# Crystals of space group R-3m that contain arsenic: Poisson's ratio, density, shear modulus and volume per atom

This table gathers calculated Poisson's ratio, density, shear modulus and volume per atom for 11 crystals of space group R-3m that contain arsenic. The calculations were done in MACE with MACE-MPA-0.

```
crystal   Poisson's ratio  density (g/cm³)  shear modulus (GPa)  volume per atom (Å³)
Mg6Sb3As           0.3120             3.43                   17                 28.35
Al2AsP             0.2996             3.86                   43                 17.21
Sc2AsSe            0.2119             4.90                   51                 20.65
Ga2AsP             0.2861             5.72                   41                 17.81
In4AsP3            0.3090             6.01                   33                 21.67
In2AsP             0.3116             6.27                   30                 22.22
Ce2AsP             0.2138             6.32                   46                 25.37
Cd2AsI             0.4241             6.32                    6                 28.00
CaHfAs2            0.2213             6.68                   50                 22.90
CdSnAs2            0.3242             6.81                   24                 23.22
AuAsO2             0.3639             8.34                   27                 15.12
```

- Crystals with a higher shear modulus mostly have a lower Poisson's ratio.
- The tendency does not hold everywhere. Compare AuAsO2 and Mg6Sb3As: the shear modulus is 27 GPa for AuAsO2 and 17 GPa for Mg6Sb3As, while the Poisson's ratio is 0.3639 for AuAsO2 and 0.3120 for Mg6Sb3As, so the Poisson's ratio of AuAsO2 is higher.
- Replacing one element by heavier members of its group, Al2AsP 0.2996, Ga2AsP 0.2861, In2AsP 0.3116, does not shift the Poisson's ratio the same way at every step.